We calculated the band gaps of 7 crystals of two elements using rSCAN as implemented in VASP, and the results are collected in the following table. Structural relaxation preceded these calculations and was done with HSE06+D3. The mean atomic mass given in the table follows from the composition alone and does not depend on the calculations.

```
crystal      mean atomic mass (u)  band gap (eV)
CO2 (Pa-3)                  14.67           7.41
CS2 (Pa-3)                  25.38           3.70
RuO4 (C2/c)                 33.01           2.89
Se2C (Pa-3)                 56.65           2.93
Te2C (Pa-3)                 89.07           1.66
SiI3 (R-3)                 102.20           3.35
SnI3 (R-3)                 124.85           2.07
```

Of all entries, CO2 shows the largest band gap, 7.41 eV, and Te2C the smallest, 1.66 eV. Across the table, the band gap generally runs opposite to the mean atomic mass: where the mean atomic mass is higher, the band gap is usually smaller. This trend does not hold for every pair, however. Of SiI3 and RuO4, SiI3 has the higher mean atomic mass (102.20 u against 33.01 u), yet its band gap (3.35 eV) is larger than that of RuO4 (2.89 eV).